# Densities of states near the Fermi level of crystals that contain scandium

The following table contains densities of states near the Fermi level for 15 crystals that contain scandium. The values were calculated with CP2K 2026.2 at the PBEsol level. The calculations were performed on structures previously relaxed at the r2SCAN level. The mean atomic mass is not a result of the calculations but follows directly from the formula.

```
crystal	mean atomic mass (u)	DOS within 0.2 eV of the Fermi level (states/eV per atom)
ScCd3 (P6_3/mmc)	95.55	0.599
LiScAuSn (F-43m)	91.89	0.548
ScCdGe (P6_3mc)	76.67	0.416
Sc3Al3Ga2Ni (P-62m)	45.99	0.305
ScNi2Sn (Heusler)	70.26	0.656
Sc2AsTe (R-3m)	73.11	0.469
ScTaN2 (P6_3/mmc)	63.48	0.025
ScRuBi2O6 (P4/mmm)	66.00	0.528
ScGe2BiO6 (Amm2)	49.52	0.434
ScVPb2O6 (P4/mmm)	60.63	0.063
Sc2AsSe (R-3m)	60.95	0.423
LaScGe (I4/mmm)	85.50	1.312
ScN (rock salt)	29.48	0.027
ScAlGeO (R-3m)	40.14	0.127
Sc3Sb2S (P-3m1)	68.41	0.354
```

The mean atomic mass is mostly higher where the density of states near the Fermi level is higher. This tendency is not followed by Sc3Al3Ga2Ni and ScTaN2. Although Sc3Al3Ga2Ni has the higher density of states near the Fermi level (0.305 states/eV per atom against 0.025 states/eV per atom), its mean atomic mass is lower (45.99 u against 63.48 u).

Such calculations give no indication of whether every one of these crystals can be made, and some of them exist only on paper.